### Calculated band gaps for crystals of three elements

This table holds band gaps for 8 crystals of three elements. The values come from r2SCAN+rVV10 calculations in VASP. Structure relaxation was done separately, with r2SCAN. Mean atomic masses are taken from the formula and were not calculated.

| crystal | structure | band gap (eV) | mean atomic mass (u) |
|---|---|---|---|
| ZrSi3O8 | P3m1 | 4.85 | 25.29 |
| Ta2NiO6 | P4_2/mnm | 2.35 | 57.40 |
| ScGaN2 | Pmmn | 1.88 | 35.67 |
| MgZn3O4 | Pc | 1.79 | 35.56 |
| BaBiO3 | C2/m | 0.24 | 78.86 |
| SiGeSn2 | P3m1 | 0.00 | 84.53 |
| Ta3NbC4 | Cmmm | 0.00 | 85.47 |
| Ge2Sb2Te5 | Cm | 0.00 | 114.09 |

As a rule, a higher mean atomic mass goes with a smaller band gap in this table. Ta2NiO6 runs against this: its mean atomic mass is higher than that of MgZn3O4 (57.40 u against 35.56 u), but its band gap is larger (2.35 eV against 1.79 eV). Averaged over the 4 crystals that contain oxygen, the band gap is 2.31 eV. The remaining crystals average 0.47 eV.